Using PET-OMat-S in UPET 0.3.1, we calculated the mean nearest-neighbour distance and density of 12 crystals that contain selenium, and the results are collected in the table below. Mean atomic masses come straight from the formulae rather than from the calculations.

<table>
<tr><th>crystal</th><th>structure</th><th>mean nearest-neighbour distance (Å)</th><th>mean atomic mass (u)</th><th>density (g/cm³)</th></tr>
<tr><td>MgSeO4</td><td>Cmcm</td><td>1.73</td><td>27.88</td><td>3.6</td></tr>
<tr><td>Sc2SeS</td><td>R-3m</td><td>2.63</td><td>50.24</td><td>4.3</td></tr>
<tr><td>Be3PbSe2S2</td><td>R3m</td><td>2.27</td><td>57.04</td><td>4.8</td></tr>
<tr><td>Mg2Pb4SeS5</td><td>P3m1</td><td>2.67</td><td>93.06</td><td>4.9</td></tr>
<tr><td>SnSeS</td><td>Imma</td><td>2.66</td><td>76.58</td><td>4.9</td></tr>
<tr><td>Al3InAg4Se8</td><td>C2</td><td>2.50</td><td>78.69</td><td>5.0</td></tr>
<tr><td>GeSnSe2</td><td>Pm</td><td>2.71</td><td>87.32</td><td>5.5</td></tr>
<tr><td>Cu3AsSe4</td><td>P-43m</td><td>2.42</td><td>72.68</td><td>5.5</td></tr>
<tr><td>ZnCr4CuSe8</td><td>F-43m</td><td>2.46</td><td>69.19</td><td>5.6</td></tr>
<tr><td>Gd2PSe</td><td>R-3m</td><td>2.86</td><td>106.11</td><td>7.2</td></tr>
<tr><td>Pd2Pt2Te2SeS</td><td>P3m1</td><td>2.70</td><td>121.15</td><td>10.0</td></tr>
<tr><td>OsSe2</td><td>Pa-3</td><td>2.50</td><td>116.06</td><td>10.6</td></tr>
</table>

Of all the crystals here, Gd2PSe has the largest mean nearest-neighbour distance, at 2.86 Å, and MgSeO4 the smallest mean nearest-neighbour distance, at 1.73 Å. The mean nearest-neighbour distance and the mean atomic mass move together for most of these crystals, a larger mean nearest-neighbour distance generally coming with a higher mean atomic mass.

One pair that breaks the pattern is Sc2SeS and Cu3AsSe4. Although Sc2SeS has a larger mean nearest-neighbour distance (2.63 Å, compared with 2.42 Å for Cu3AsSe4), its mean atomic mass is lower (50.24 u, compared with 72.68 u). The mean nearest-neighbour distance of SnSeS (2.66 Å) is close to that of Pd2Pt2Te2SeS (2.70 Å), but the mean atomic mass is not: 76.58 u for SnSeS, 121.15 u for Pd2Pt2Te2SeS.